We calculated the volume per atom and density of 10 crystals that contain sulfur using RPBE as implemented in GPAW 26.7.0. The table below collects the values. The column of mean atomic masses derived from the formulas, not from the calculations.

| crystal | volume per atom (Å³) | mean atomic mass (u) | density (g/cm³) |
|---|---|---|---|
| HgS (rock salt) | 22.56 | 116 | 8.6 |
| ZnS (zinc blende) | 20.92 | 49 | 3.9 |
| SnS (CsCl type) | 23.06 | 75 | 5.4 |
| SnS (Cmmm) | 24.83 | 75 | 5.0 |
| ScS (rock salt) | 18.17 | 39 | 3.5 |
| HgS (zinc blende) | 28.31 | 116 | 6.8 |
| BeS (zinc blende) | 14.95 | 21 | 2.3 |
| MgS (wurtzite) | 23.81 | 28 | 2.0 |
| BaS (rock salt) | 34.66 | 85 | 4.1 |
| CdS (zinc blende) | 27.14 | 72 | 4.4 |

Broadly, the crystals with the higher mean atomic masses were also those with the higher densities. One exception was BaS compared with SnS (CsCl type). Its mean atomic mass was higher, at 85 u versus 75 u, but its density, at 4.1 g/cm³, was lower than the 5.4 g/cm³ of SnS (CsCl type). What made BaS less dense than SnS (CsCl type) was the space its atoms took up, 34.66 Å³ each compared with 23.06 Å³. Density is the mean atomic mass divided by the volume per atom, and the larger volume of BaS outweighed the greater mass of its atoms. The series ZnS 3.9 g/cm³, CdS 4.4 g/cm³, HgS (zinc blende) 6.8 g/cm³ replaced one element by the next one down its group, and the density rose with each step. Among these crystals, HgS (rock salt) had the highest density, at 8.6 g/cm³, and MgS the lowest, at 2.0 g/cm³.